## Band gap and refractive index at 589 nm of crystals of four elements

For this table we took 10 crystals of four elements and ran mBJ calculations in VASP 6.6.1 to get their band gap and refractive index at 589 nm. The geometries came from an earlier relaxation with HSE06.

| crystal | structure | band gap (eV) | refractive index at 589 nm |
|---|---|---|---|
| CdCu2SiTe4 | Ama2 | 0.76 | 3.128 |
| CdCu2SiTe4 | I-42m | 0.96 | 3.116 |
| MgBe3Ge4P8 | C2 | 1.73 | 3.213 |
| Ti2SnPbO6 | I4mm | 1.74 | 2.443 |
| Mg3BeGe4P8 | C2 | 1.83 | 3.167 |
| MgBeGe2P4 | I-4 | 1.96 | 3.220 |
| Mg2InAgS4 | I-42m | 2.83 | 2.156 |
| Rb2KNb3O9 | P3m1 | 3.46 | 2.209 |
| Mg3ZnSe2S2 | Pm | 3.72 | 2.077 |
| Mg3ZnSe2S2 | Cmm2 | 3.84 | 2.074 |

We saw refractive index at 589 nm run against band gap in the main, so that a larger band gap usually went with a lower refractive index at 589 nm. An exception we marked was MgBeGe2P4. Its band gap of 1.96 eV was larger than the 0.96 eV of CdCu2SiTe4 (I-42m), but its refractive index at 589 nm of 3.220 came out higher than the 3.116 of CdCu2SiTe4 (I-42m).